All 6 films with (110) faces in the table were run with PBE in VASP, and the columns give electron affinity, ionisation energy and band gap.

\begin{tabular}{lrrrrr}
\hline
crystal & crystal structure & film & electron affinity (eV) & ionisation energy (eV) & band gap (eV) \\
\hline
LiCdAs(110) & half-Heusler & 11.2 Å & 3.841 & 4.23 & 0.4 \\
Si(110) & Ia-3 & 7.1 Å, H-capped & 3.583 & 4.71 & 1.1 \\
AlCuS2(110) & I-42d & 7.6 Å & 3.720 & 5.52 & 1.8 \\
LiH(110) & rock salt & 9.8 Å & 1.315 & 4.27 & 3.0 \\
RbKCl2(110) & – & 9 Å, Rb at the surface & 1.330 & 5.60 & 4.3 \\
CsKF2(110) & P4/mmm & 8.8 Å & 0.839 & 5.22 & 4.4 \\
\hline
\end{tabular}

There is a tendency for electron affinity and band gap to move in opposite directions: where the electron affinity is larger, the band gap is usually smaller. Against the tendency, AlCuS2(110) and Si(110) stand the other way round in band gap: AlCuS2(110) has the larger electron affinity (3.720 eV vs. 3.583 eV), but a band gap of 1.8 eV, which is larger than 1.1 eV.